## Table of distance to the site's neighbours, maximum atomic spin moment, maximum gap near the Fermi level and change in volume per atom for point defects in crystals that contain nitrogen

The table lists the distance to the site's neighbours, maximum atomic spin moment, maximum gap near the Fermi level and change in volume per atom of 8 point defects in crystals that contain nitrogen. All values were calculated with r2SCAN+rVV10 in the unnamed code.

```
crystal  crystal structure                      defect  mean distance to neighbours (Å)  max. spin moment of an atom (μB)  max. gap near the Fermi level (eV)  change in volume (%)
YGa2N3                P3m1  Mn-doped, cell of 24 atoms                             2.01                              3.25                               0.318                 0.280
Ge3N4               P6_3/m                    4.17% Ni                             1.86                              1.85                               0.961                 0.310
CuPN2                I-42d  Ni-doped, cell of 64 atoms                             2.07                              0.88                               1.277                -0.073
GaN            zinc blende  Se-doped, cell of 32 atoms                             2.20                              0.42                               0.846                 2.438
Si5GeN8                 Pm   C-doped, cell of 42 atoms                             1.82                              0.40                               2.933                 0.889
SiC2N4               Pn-3m  Ga-doped, cell of 56 atoms                             1.68                              0.29                               3.814                -4.652
BN                   P-6m2                     5.56% C                             1.50                              0.23                               3.146                 0.754
HgCN2               P2_1/c  Au-doped, cell of 32 atoms                             1.98                              0.17                               2.003                 0.317
```

In most cases, a larger maximum atomic spin moment comes with a smaller maximum gap near the Fermi level. Ga-doped SiC2N4 and Au-doped HgCN2 break the pattern. The maximum atomic spin moment is 0.29 μB for Ga-doped SiC2N4 and 0.17 μB for Au-doped HgCN2. The maximum gap near the Fermi level is 3.814 eV for Ga-doped SiC2N4 and 2.003 eV for Au-doped HgCN2, so that of Ga-doped SiC2N4 is larger. Mn-doped YGa2N3 has the largest maximum atomic spin moment in the table, 3.25 μB. Au-doped HgCN2 has the smallest, 0.17 μB.